Here are the transverse speed of sound, elastic constant C33 and mean nearest-neighbour distance I calculated for 17 crystals of space group P4/mmm, using EAM as implemented in LAMMPS.

| crystal | transverse speed of sound (km/s) | C33 (GPa) | mean nearest-neighbour distance (Å) |
|---|---|---|---|
| CuPt2W | 1.632 | 216 | 2.6926 |
| Al5Ni | 3.022 | 94 | 2.7587 |
| AlAg | 2.093 | 122 | 2.8586 |
| Co2NiPt | 2.102 | 241 | 2.5474 |
| NiCu2Ag | 1.597 | 122 | 2.6491 |
| Zr2CuPt | 1.934 | 167 | 2.8250 |
| CoCu5 | 2.413 | 161 | 2.5354 |
| Ni3Pd | 2.482 | 185 | 2.5059 |
| FeCo6Pt7 | 1.996 | 254 | 2.6140 |
| NiPt | 1.849 | 240 | 2.5906 |
| Ta3W | 2.177 | 291 | 2.8245 |
| Al9CuAg2 | 2.664 | 123 | 2.8191 |
| FeNiPdPt | 2.060 | 193 | 2.5915 |
| TiFe2Mo | 3.134 | 222 | 2.6047 |
| Ag3Au | 1.589 | 127 | 2.8652 |
| Ta3WMo2 | 2.461 | 326 | 2.7904 |
| TiTa4Mo5 | 2.630 | 302 | 2.7818 |

The largest mean nearest-neighbour distance belongs to Ag3Au and the smallest mean nearest-neighbour distance belongs to Ni3Pd, with values of 2.8652 Å and 2.5059 Å. I looked for a link between the mean nearest-neighbour distance and the elastic constant C33, but within this table there is none that stands out. Although the mean nearest-neighbour distance of Ta3W (2.8245 Å) is close to that of Al9CuAg2 (2.8191 Å), the two crystals are quite far apart in elastic constant C33, with 291 GPa against 123 GPa.